# Calculated band gaps of crystals that contain iodine

The table below lists the band gaps of 9 crystals that contain iodine, as calculated with HSE06@PBE in GPAW 26.7.0. Prior to these calculations, PBEsol had been used to relax the crystal structures. The column of mean atomic mass followed from the formula alone and was not part of the calculated results.

| crystal | band gap (eV) | mean atomic mass (u) |
|---|---|---|
| CsRbSn2I6 (P4/mmm) | 0.4 | 121.72 |
| La2HSe2I (Pmm2) | 0.9 | 93.94 |
| Rb2SnPbIBr5 (Pmmm) | 1.1 | 102.33 |
| Cs2SeI3Br3 (R3m) | 1.9 | 107.24 |
| K2IBrO6 (Cm) | 3.4 | 38.10 |
| KI (CsCl type) | 4.3 | 83.00 |
| Rb2IF (P4/mmm) | 5.2 | 79.21 |
| LiI (wurtzite) | 5.4 | 66.92 |
| NaIO2F2 (Cmcm) | 5.7 | 36.65 |

Crystals with a larger band gap tended to have a lower mean atomic mass. Compared with La2HSe2I, Cs2SeI3Br3 had a larger band gap, 1.9 eV against 0.9 eV, and yet a higher mean atomic mass, 107.24 u against 93.94 u, contrary to the tendency. No crystal in the table exceeded NaIO2F2 in band gap (5.7 eV), and none fell below CsRbSn2I6 (0.4 eV).